**Minimum direct gaps across crystals that contain oxygen**

Let's look at 12 crystals that contain oxygen. We use VASP with G0W0@PBE to calculate their minimum direct gaps, and the table sums them up. Before these calculations, we relax the crystal structures with a different method, LDA. We work out the mean atomic mass from the formula, so it isn't a result of the calculations.

| crystal | mean atomic mass (u) | minimum direct gap (eV) |
|---|---|---|
| WO3 (P4/nmm) | 57.96 | 1.2 |
| WO3 (P6/mmm) | 57.96 | 2.0 |
| ZnO (P4_2/mnm) | 40.69 | 2.0 |
| SnO2 (rutile) | 50.24 | 2.7 |
| ZrTiPb2O6 (Amm2) | 64.95 | 2.8 |
| HfTi3O8 (P2/m) | 37.51 | 3.6 |
| BaCaTi2O6 (P4/mmm) | 36.91 | 3.6 |
| MgZnSn2O6 (R3) | 42.31 | 4.0 |
| Sc2AlBiO6 (R3) | 42.19 | 4.2 |
| ZrTiO4 (Pc) | 33.85 | 4.8 |
| AlInO3 (R32) | 37.96 | 4.9 |
| CO2 (P6_422) | 14.67 | 9.5 |

Mean atomic mass and minimum direct gap tend to pull in opposite directions here: a higher mean atomic mass usually comes with a smaller minimum direct gap. ZrTiPb2O6 breaks this: its mean atomic mass is 64.95 u against 40.69 u for ZnO, so it has the higher mean atomic mass, yet its minimum direct gap of 2.8 eV is larger than the 2.0 eV of ZnO. The minimum direct gap runs from 1.2 eV for WO3 (P4/nmm) up to 9.5 eV for CO2.